**Effective electron mass and band gap for a set of crystals that contain caesium**

This table lists the effective electron mass and band gap of 9 crystals that contain caesium, which I calculated with GLLB-SC in GPAW 26.7.0. Before these calculations, the crystal structures were relaxed with r2SCAN.

```
crystal            structure  electron mass (mₑ)  band gap (eV)
CsTlBr3                Fm-3m               0.245          0.812
Cs2Te3                Cmc2_1               0.426          1.331
Cs2PtC2                P-3m1               0.410          2.661
CsPbBr3     cubic perovskite               0.252          2.959
Cs2AgBiCl6             Fm-3m               0.377          3.284
CsPbCl3     cubic perovskite               0.315          3.586
Cs2SnCl6               Fm-3m               0.729          5.090
Cs2InAgF6              Fm-3m               0.497          5.110
Cs2LiYCl6              Fm-3m               1.287          8.459
```

I find the largest effective electron mass for Cs2LiYCl6 (1.287 mₑ) and the smallest effective electron mass for CsTlBr3 (0.245 mₑ). As a rule, the effective electron mass is larger where the band gap is larger, though not in every case. Against this tendency, the effective electron mass of CsPbCl3 (0.315 mₑ) is smaller than that of Cs2Te3 (0.426 mₑ), although CsPbCl3 has a larger band gap (3.586 eV against 1.331 eV). The 4 crystals that contain chlorine have a mean effective electron mass of 0.677 mₑ, the others one of 0.366 mₑ.